# Calculated density and volume per atom of crystals with the fcc structure

The table lists the density and volume per atom of 10 crystals with the fcc structure, calculated with PBE in the unnamed plane-wave code.

```
crystal  density (g/cm³)  volume per atom (Å³)
Na                   1.0                  37.0
Mo                   9.9                  16.0
Be                   1.9                   7.9
Br                   5.1                  26.3
In                   6.9                  27.5
Pt                  20.7                  15.7
I                    6.0                  35.0
Cs                   1.9                 116.5
Eu                   6.1                  41.2
N                    3.1                   7.6
```

Volume per atom ranges from 7.6 Å³ for N to 116.5 Å³ for Cs. Density does not follow volume per atom in any clear way across these crystals. Rule: density = mean atomic mass / volume per atom. For u and Å³, the factor 1.6605 converts the result to g/cm³. Mo (volume per atom 16.0 Å³) and Pt (volume per atom 15.7 Å³) are close in volume per atom but differ clearly in density, 9.9 g/cm³ against 20.7 g/cm³.